The table covers 11 crystals of two elements. Its columns give the refractive index at 589 nm and refractive index at 193 nm, computed with PBEsol in GPAW.

\begin{tabular}{lrr}
\hline
crystal & refractive index at 589 nm & refractive index at 193 nm \\
\hline
TiO2 (I4\_1/amd) & 2.779 & 2.27 \\
Al3Fe5 (Cmmm) & 3.067 & 1.84 \\
Ti5Si3 (P6\_3/mcm) & 2.903 & 2.16 \\
RuO2 (rutile) & 0.680 & 2.27 \\
HgTe (P6\_3/mmc) & 3.880 & 1.19 \\
SiC (zinc blende) & 2.807 & 4.62 \\
W2Si (P-31m) & 4.629 & 1.46 \\
HgSe (P6\_3/mmc) & 3.195 & 1.49 \\
TeO2 (P4\_12\_12) & 2.720 & 2.02 \\
MgSe (zinc blende) & 2.449 & 2.40 \\
Sb2Te3 (I4\_1md) & 4.551 & 1.03 \\
\hline
\end{tabular}

Of all the crystals here, W2Si has the highest refractive index at 589 nm: 4.629. At the other end sits RuO2, with 0.680. On the whole, a crystal with a higher refractive index at 589 nm has a lower refractive index at 193 nm. This is a tendency, not a law. SiC and RuO2 break the pattern. With 2.807 against 0.680, SiC has the higher refractive index at 589 nm. Its refractive index at 193 nm of 4.62 is higher than the 2.27 of RuO2.